Table of minimum optical phonon frequency, shear modulus, bulk modulus and formation energy for crystals of space group Cm

The following table covers 11 crystals of space group Cm. The minimum optical phonon frequency, shear modulus, bulk modulus and formation energy given there were calculated in MACE 0.3.16 with MACE-MPA-0.

| crystal | min. optical phonon at Γ (cm⁻¹) | shear modulus (GPa) | bulk modulus (GPa) | formation energy (eV/atom) |
|---|---|---|---|---|
| AlGa7As7P | 51.2 | 34.4 | 71.6 | -0.377 |
| CdCu2SiSeS3 | 53.1 | 24.3 | 65.0 | -0.482 |
| Sn4Pb2Se5S | 20.5 | 19.5 | 44.1 | -0.473 |
| TiNb2MoC2 | 134.3 | 62.1 | 216.8 | -0.477 |
| Ge7SnPb4 | 23.6 | 13.3 | 36.6 | 0.191 |
| Ti2CuW2 | 99.6 | 61.4 | 148.4 | 0.073 |
| Ni7PtSi8 | 76.5 | 70.7 | 165.2 | -0.521 |
| Sc2NbSbO8 | 59.8 | 53.3 | 146.2 | -2.812 |
| Ta3Nb3CN5 | 106.6 | 168.3 | 331.6 | -0.986 |
| TaNb2CoRu8 | 58.8 | 102.1 | 257.4 | -0.141 |
| Al5NiCu4 | 105.2 | 66.6 | 120.8 | -0.309 |

The shear modulus and the bulk modulus tend to rise together: crystals with a higher shear modulus mostly show a higher bulk modulus. For Al5NiCu4 and Ti2CuW2 the tendency is reversed. The shear modulus is 66.6 GPa for Al5NiCu4 and 61.4 GPa for Ti2CuW2, while the bulk modulus is 120.8 GPa and 148.4 GPa, so that the bulk modulus of Al5NiCu4 is lower despite its higher shear modulus. The 4 crystals that contain niobium have a mean bulk modulus of 238.0 GPa, the others one of 93.1 GPa.